## Band gaps in a set of crystals of space group I-42d

For 10 crystals of space group I-42d, the band gaps were calculated with SCAN using VASP 6.6.1. The results are collected in the following table. The geometries were not optimized with the present method. They had been relaxed with PBE in advance. Mean atomic masses are also listed. They follow from the formula of each crystal rather than from the calculations.

| crystal | band gap (eV) | mean atomic mass (u) |
|---|---|---|
| MgGeP2 | 1.75 | 40 |
| AlAgSe2 | 1.54 | 73 |
| MgSiN2 | 4.00 | 20 |
| Si2GeN4 | 3.51 | 26 |
| AlCuS2 | 2.09 | 39 |
| HfSi2N4 | 3.28 | 42 |
| ZnBeSe2 | 2.94 | 58 |
| La4PbSb2 | 0.00 | 144 |
| TiSn2N4 | 1.60 | 49 |
| TiSi2N4 | 2.41 | 23 |

The data suggest an inverse link between band gap and mean atomic mass, in the sense that a lower mean atomic mass is mostly found together with a larger band gap. A counterexample is provided by ZnBeSe2 and MgGeP2. The former has the larger band gap, 2.94 eV as opposed to 1.75 eV, but the higher mean atomic mass, 58 u as opposed to 40 u. The comparison between HfSi2N4 and AlCuS2 yields an additional exception, since HfSi2N4 combines the larger band gap (3.28 eV versus 2.09 eV) with a mean atomic mass that is higher than that of AlCuS2 (42 u versus 39 u). Separating out the 4 crystals that contain silicon gives a mean band gap of 3.30 eV for this subset and 1.65 eV for the others.